This table holds the band gap and density that I calculated for 14 crystals of space group Imm2 that contain oxygen. The calculations were done with PBE in the unnamed code.

| crystal | band gap (eV) | density (g/cm³) |
|---|---|---|
| LuYAl2O6 | 4.53 | 6.66 |
| HfSi2SnO8 | 2.67 | 6.39 |
| Zr2SiGeO8 | 2.00 | 5.19 |
| ZrHfTiO6 | 1.70 | 7.23 |
| Mg2Zn3O5 | 1.56 | 4.40 |
| MgZn2O3 | 1.44 | 4.58 |
| GeSnO4 | 0.72 | 6.33 |
| HfTiMoO6 | 0.38 | 7.57 |
| HfNbSiO6 | 0.00 | 7.35 |
| EuGd2O3 | 0.00 | 7.17 |
| HfTiWO6 | 0.00 | 9.12 |
| HfTiNbO6 | 0.00 | 7.42 |
| HfNbGeO6 | 0.00 | 7.72 |
| HfNbSnO6 | 0.00 | 8.12 |

The highest density in the table belongs to HfTiWO6 (9.12 g/cm³), the lowest to Mg2Zn3O5 (4.40 g/cm³). The band gap and the density tend to move in opposite directions: a larger band gap usually comes with a lower density. This does not hold for LuYAl2O6 and Mg2Zn3O5. Although LuYAl2O6 has the larger band gap (4.53 eV against 1.56 eV), its density of 6.66 g/cm³ is higher than that of Mg2Zn3O5, 4.40 g/cm³. For the 8 crystals that contain hafnium, the density averages 7.62 g/cm³. For all other crystals in the table it averages 5.72 g/cm³.

With PBE, calculated band gaps usually come out smaller than measured values. Some of these crystals exist only on paper, and calculations like these do not show whether they can all be made.